## Computed Young's modulus and elastic constant C12, crystals that contain cadmium

I ran SevenNet-0+D3(BJ) calculations in SevenNet for 15 crystals that contain cadmium and collected their Young's modulus and elastic constant C12 in the table below. The mean atomic mass needs no calculation beyond the formula itself.

| crystal | mean atomic mass (u) | Young's modulus (GPa) | C12 (GPa) |
|---|---|---|---|
| CdHgTeS (P3m1) | 118.16 | 14.5 | 40.6 |
| CdI2 (R-3m) | 122.07 | 19.2 | 16.7 |
| CdHg4Te5 (I-4m2) | 155.28 | 20.2 | 30.1 |
| CdTe (wurtzite) | 120.00 | 23.1 | 36.1 |
| MgCdTe2 (R3m) | 97.98 | 24.7 | 33.1 |
| CdSe3C (R-3c) | 72.27 | 25.2 | 46.9 |
| Cd4TeSeS2 (P3m1) | 90.04 | 30.7 | 43.7 |
| CdCS3 (R-3c) | 44.12 | 33.0 | 60.0 |
| CdS (wurtzite) | 72.23 | 36.8 | 53.8 |
| CsCdCO3F (P-6m2) | 46.33 | 44.9 | 46.9 |
| CdH2O2 (P-3m1) | 29.28 | 51.0 | 53.3 |
| Be4CdSe5 (I-4m2) | 54.33 | 68.3 | 31.9 |
| AlInCdO4 (R3m) | 45.46 | 88.8 | 117.2 |
| Cd4SiSnO8 (F-43m) | 51.74 | 102.0 | 110.0 |
| ZrCdO3 (R3c) | 50.33 | 161.6 | 145.0 |

I get the highest Young's modulus for ZrCdO3, at 161.6 GPa, and the lowest Young's modulus for CdHgTeS, at 14.5 GPa. On the whole, the Young's modulus is lower where the mean atomic mass is higher. I note Be4CdSe5 against CdCS3 as an exception: the mean atomic mass is 54.33 u vs. 44.12 u, so the mean atomic mass of Be4CdSe5 is higher, while its Young's modulus, 68.3 GPa, is higher than the 33.0 GPa I get for CdCS3. I split the table: the 5 crystals that contain oxygen average 89.7 GPa in Young's modulus, the remaining ones 29.6 GPa.